Calculated maximum zone-centre phonon frequency without LO shift, formation energy, minimum optical phonon frequency and lattice parameter a for crystals with the half-Heusler structure that contain selenium

For 7 crystals with the half-Heusler structure that contain selenium I calculated the maximum zone-centre phonon frequency without LO shift, formation energy, minimum optical phonon frequency and lattice parameter a with MACE-MPA-0, using MACE, and collected the results below.

```
crystal  max. phonon at Γ, no LO shift (cm⁻¹)  formation energy (eV/atom)  min. optical phonon at Γ (cm⁻¹)  a (Å)
CeSeO                                   209.9                      -1.951                          -136.48   6.36
CsNaSe                                   94.8                      -0.932                            63.66   7.97
ZrSeO                                   254.9                      -1.465                          -205.23   6.04
KNaSe                                   147.4                      -1.049                           120.12   7.33
ScRhSe                                  178.4                      -0.990                           124.50   6.11
RbNaSe                                  114.2                      -0.981                            95.50   7.61
HfSeO                                   258.2                      -1.616                           116.42   5.95
```

- As a rule, though with exceptions, the maximum zone-centre phonon frequency without LO shift is lower where the lattice parameter a is larger.
- CeSeO and ScRhSe go against this. CeSeO has the larger lattice parameter a of the two (6.36 Å against 6.11 Å), yet its maximum zone-centre phonon frequency without LO shift is higher: 209.9 cm⁻¹ against 178.4 cm⁻¹.
- Of all the crystals here, HfSeO has the smallest lattice parameter a, 5.95 Å, and CsNaSe the largest, 7.97 Å.

In the phonon table, a negative frequency is how an imaginary one is written. Where one shows up, the structure is unstable in this form.